## Crystals of space group Pm that contain selenium: calculated lattice parameter b and volume per atom

Listed here are 13 crystals of space group Pm that contain selenium together with their lattice parameter b and volume per atom, as calculated in VASP at the PBE+D3(BJ) level.

```json
[
  {"crystal": "V2Re2SeS7", "b (Å)": 3.10, "volume per atom (Å³)": 16.69},
  {"crystal": "Re2Mo2Se3S5", "b (Å)": 3.16, "volume per atom (Å³)": 17.89},
  {"crystal": "Mo4TeSe7", "b (Å)": 3.30, "volume per atom (Å³)": 20.31},
  {"crystal": "TiW3Te3Se5", "b (Å)": 3.39, "volume per atom (Å³)": 21.58},
  {"crystal": "VPtSe3S", "b (Å)": 3.55, "volume per atom (Å³)": 19.12},
  {"crystal": "HfSn3SeS7", "b (Å)": 3.66, "volume per atom (Å³)": 22.80},
  {"crystal": "As2SeSBrCl", "b (Å)": 3.70, "volume per atom (Å³)": 23.66},
  {"crystal": "TaSn3Te3Se5", "b (Å)": 3.75, "volume per atom (Å³)": 27.17},
  {"crystal": "PdPtTe2SeS", "b (Å)": 3.88, "volume per atom (Å³)": 20.91},
  {"crystal": "Sb8TeSe5S6", "b (Å)": 3.94, "volume per atom (Å³)": 25.37},
  {"crystal": "SnTeSe", "b (Å)": 3.99, "volume per atom (Å³)": 27.77},
  {"crystal": "Bi2As2Te3Se3", "b (Å)": 4.09, "volume per atom (Å³)": 27.77},
  {"crystal": "In2SbAsTe5Se", "b (Å)": 4.17, "volume per atom (Å³)": 28.68}
]
```

Of the crystals listed, In2SbAsTe5Se has the largest lattice parameter b (4.17 Å) and V2Re2SeS7 the smallest (3.10 Å). As a rule, though not always, a larger lattice parameter b comes with a larger volume per atom. Compare PdPtTe2SeS and HfSn3SeS7: the lattice parameter b is larger for PdPtTe2SeS (3.88 Å as opposed to 3.66 Å), yet the volume per atom of PdPtTe2SeS is smaller, at 20.91 Å³ against 22.80 Å³. Calculations of this kind do not show whether all of these crystals can be made, and some exist only on paper.